Calculated minimum optical phonon frequency, maximum zone-centre phonon frequency without LO shift and lattice parameter a of crystals with the cubic Laves structure

The following table contains the minimum optical phonon frequency, maximum zone-centre phonon frequency without LO shift and lattice parameter a of 7 crystals with the cubic Laves structure. All values are calculated, using CHGNet 0.3.0 in the chgnet package.

```
crystal  min. optical phonon at Γ (cm⁻¹)  max. phonon at Γ, no LO shift (cm⁻¹)  a (Å)
ZrCo2                              62.01                                 152.8   6.91
CaAl2                             107.54                                 304.5   8.01
LiPt2                              23.08                                 231.2   7.45
YCo2                               62.64                                 135.7   7.16
LuCo2                              62.00                                 127.3   7.04
CaPt2                              38.58                                 173.8   7.73
NaPt2                              56.92                                 173.0   7.64
```

On the whole, the maximum zone-centre phonon frequency without LO shift is higher where the lattice parameter a is larger, though the tendency is not strict. Comparing YCo2 with ZrCo2 gives a counterexample. The lattice parameter a is larger for YCo2 (7.16 Å against 6.91 Å), while the maximum zone-centre phonon frequency without LO shift is lower (135.7 cm⁻¹ against 152.8 cm⁻¹).